For 7 films that contain tellurium, we calculated the electron affinity, ionisation energy and band gap with r2SCAN+D4, using VASP 6.6.1. The results are collected in the table below. All structures were taken from an earlier relaxation with PBE.

```
crystal	crystal structure	film	electron affinity (eV)	ionisation energy (eV)	band gap (eV)
Li2Ga2TeSe3(11-20)	–	8 Å, Te at the surface	4.35	5.9	1.59
Cd3Te2Se(010)	Imm2	20.6 Å	4.33	5.6	1.28
Zn4HgTeSe4(100)	Imm2	8.4 Å	4.20	5.7	1.47
Ag2Te(010)	P2_1/c	6.8 Å	4.04	5.0	0.99
Cd2HgTe3(100)	I-4m2	7.1 Å	3.98	5.4	1.42
MgCd2Te3(11-20)	P3m1	7.0 Å	3.53	5.7	2.15
MgTe(10-10)	wurtzite	16.0 Å	3.13	6.1	2.98
```

As a rule, though not a strict one, the band gap increases along with the ionisation energy. One departure concerns Li2Ga2TeSe3(11-20) and MgCd2Te3(11-20). With 5.9 eV, Li2Ga2TeSe3(11-20) has a higher ionisation energy than MgCd2Te3(11-20) with 5.7 eV, but its band gap is smaller: 1.59 eV compared with 2.15 eV. The band gap ranges from 0.99 eV for Ag2Te(010) to 2.98 eV for MgTe(10-10).